# A table of crystals that contain selenium with their density, maximum zone-centre phonon frequency without LO shift, shear modulus and elastic constant C12

We calculated the density, maximum zone-centre phonon frequency without LO shift, shear modulus and elastic constant C12 of 9 crystals that contain selenium with SevenNet-0 in SevenNet, and the table collects the results.

| crystal | structure | density (g/cm³) | max. phonon at Γ, no LO shift (cm⁻¹) | shear modulus (GPa) | C12 (GPa) |
|---|---|---|---|---|---|
| LuTaSe4 | P-4m2 | 8.0 | 225 | 18.1 | 83.95 |
| Zr2SeN | P4/mmm | 7.0 | 331 | 49.2 | 175.74 |
| Zr2SeC | P6_3/mmc | 6.8 | 415 | 69.1 | 73.72 |
| BaPbSeS | R3m | 5.9 | 189 | 14.5 | 34.11 |
| V4AlSe8 | F-43m | 5.3 | 315 | 27.4 | 39.03 |
| Zn2TeSe | P3m1 | 5.3 | 185 | 14.3 | 38.67 |
| CsMo2Se6 | Fd-3m | 4.7 | 201 | 10.0 | 29.75 |
| Ca6SeSO4 | P-3m1 | 3.3 | 392 | 43.4 | 55.03 |
| Na2Li2SeS | R3m | 2.2 | 275 | 8.6 | 21.46 |

Among these crystals, Na2Li2SeS has the lowest shear modulus, 8.6 GPa, while that of Zr2SeC is highest, 69.1 GPa. Comparing any two crystals, the one with the higher elastic constant C12 usually has the higher shear modulus too. The tendency does not hold for LuTaSe4 and Ca6SeSO4. Although LuTaSe4 has the higher elastic constant C12, 83.95 GPa compared with 55.03 GPa, its shear modulus of 18.1 GPa is lower than the 43.4 GPa of Ca6SeSO4.